For each of the 6 crystals of space group I-4 below, the transverse speed of sound, longitudinal speed of sound and elastic constant C13 were calculated with PET-MAD-S 1.6, using UPET.

```json
[
  {"crystal": "K2ZnSiSe4", "transverse speed of sound (km/s)": 1.803, "longitudinal speed of sound (km/s)": 3.486, "C13 (GPa)": 19.86},
  {"crystal": "GaPO4", "transverse speed of sound (km/s)": 2.570, "longitudinal speed of sound (km/s)": 4.161, "C13 (GPa)": 23.21},
  {"crystal": "LiAl2AgS4", "transverse speed of sound (km/s)": 2.709, "longitudinal speed of sound (km/s)": 5.291, "C13 (GPa)": 46.90},
  {"crystal": "AlPO4", "transverse speed of sound (km/s)": 3.357, "longitudinal speed of sound (km/s)": 5.317, "C13 (GPa)": 18.34},
  {"crystal": "BPO4", "transverse speed of sound (km/s)": 4.768, "longitudinal speed of sound (km/s)": 7.167, "C13 (GPa)": 44.46},
  {"crystal": "Si4SnC5", "transverse speed of sound (km/s)": 6.112, "longitudinal speed of sound (km/s)": 9.764, "C13 (GPa)": 122.44}
]
```

The ranking by longitudinal speed of sound matches the ranking by transverse speed of sound without exception.